Calculated mean nearest-neighbour distance, effective electron mass and effective hole mass of crystals that contain tin

We calculated the mean nearest-neighbour distance, effective electron mass and effective hole mass of 7 crystals that contain tin with PBE, using GPAW 26.7.0, and list them in the following table.

```
crystal,structure,mean nearest-neighbour distance (Å),electron mass (mₑ),hole mass (mₑ)
GeSnO4,I4_1md,1.934,0.2,1.4
SiGeSn2O8,Pmmm,1.939,0.2,1.6
ScSn2BiO6,Imm2,2.085,0.6,0.9
ZrSnPb2O6,I4/m,2.201,0.3,0.9
SiGeSnS6,Cc,2.220,0.5,1.3
BaAg2SnS4,I222,2.553,0.3,0.5
Zr3TiNi4Sn4,P-43m,2.626,0.6,0.7
```

The mean nearest-neighbour distance is usually smaller where the effective hole mass is larger. Exceptions exist. One is SiGeSnS6, whose effective hole mass of 1.3 mₑ is larger than the 0.9 mₑ of ScSn2BiO6, while its mean nearest-neighbour distance of 2.220 Å is larger than the 2.085 Å of ScSn2BiO6. Values of mean nearest-neighbour distance range from 1.934 Å for GeSnO4 to 2.626 Å for Zr3TiNi4Sn4.